The heat capacity at 300 K and transverse speed of sound of 15 crystals that contain nickel are listed in the table below. All values were calculated at the PET-OMAD-S level with UPET.

| crystal | structure | isobaric heat capacity at 300 K (J/(K·mol of atoms)) | transverse speed of sound (km/s) |
|---|---|---|---|
| InNiSb | half-Heusler | 25 | 1.86 |
| ZrNi2Si2 | I4/mmm | 22 | 3.20 |
| Sc2NiPd | Heusler | 24 | 2.49 |
| NiAsS | P2_13 | 23 | 3.23 |
| TaNbNi2 | P4/mmm | 24 | 2.36 |
| TiGaNi2 | Heusler | 24 | 2.51 |
| YNiSb | half-Heusler | 24 | 2.83 |
| Lu3YNi4Sb4 | P-43m | 24 | 2.44 |
| InNiBi | half-Heusler | 25 | 1.75 |
| Ni3Pb2S2 | R-3m | 24 | 1.64 |
| CoNiSi4 | P4/mmm | 21 | 3.97 |
| NiCuSn | I4/mmm | 24 | 2.25 |
| ScAl2Ni3 | P-3m1 | 23 | 3.02 |
| ScZrNi4Si4 | Cmmm | 22 | 3.29 |
| NiPt3Si8 | Pm-3m | 22 | 1.80 |

The transverse speed of sound ranges from 1.64 km/s for Ni3Pb2S2 to 3.97 km/s for CoNiSi4. In most cases, the transverse speed of sound is lower where the heat capacity at 300 K is higher.

An exception is found for YNiSb and NiPt3Si8. The heat capacity at 300 K of YNiSb is higher (24 J/(K·mol of atoms) against 22 J/(K·mol of atoms)), yet its transverse speed of sound is higher (2.83 km/s against 1.80 km/s). When the crystals are grouped, the 4 that contain silicon show a mean transverse speed of sound of 3.06 km/s, while the remainder show 2.40 km/s.